Energy above the bulk, layer spacing and mean nearest-neighbour distance of sheets that contain gallium

The following table reports the energy above the bulk, layer spacing and mean nearest-neighbour distance of 11 sheets that contain gallium. All values were computed at the SevenNet-0+D3(BJ) level with SevenNet 0.13.0.

| crystal | form | energy above the bulk (J/m²) | layer spacing (Å) | mean nearest-neighbour distance (Å) |
|---|---|---|---|---|
| GaGeTe | 2 layers | 0.3 | 11.81 | 2.5195 |
| Ga2BiSbTe6 | 2 layers | 0.3 | 10.69 | 2.7393 |
| GaIn3TeSe3 | 2 layers | 0.3 | 8.43 | 2.6132 |
| GaInSe2 | 3 layers | 0.3 | 8.27 | 2.5676 |
| Ga2In2SeS3 | 2 layers | 0.3 | 8.08 | 2.4052 |
| GaInSeS | 4 layers | 0.3 | 8.08 | 2.5036 |
| GaSe | 2 layers | 0.3 | 8.06 | 2.4605 |
| GaS | 2 layers | 0.3 | 7.82 | 2.3432 |
| GaInS2 | 4 layers | 0.3 | 7.80 | 2.4413 |
| GaTe | 2 layers | 0.3 | 7.60 | 2.5504 |
| AlGaO3 | 2 layers | 1.0 | 6.85 | 1.8388 |

In general, a larger mean nearest-neighbour distance is accompanied by a larger layer spacing. One departure from the trend involves GaTe and Ga2In2SeS3: GaTe has the larger mean nearest-neighbour distance of the two (2.5504 Å versus 2.4052 Å) but the smaller layer spacing (7.60 Å versus 8.08 Å).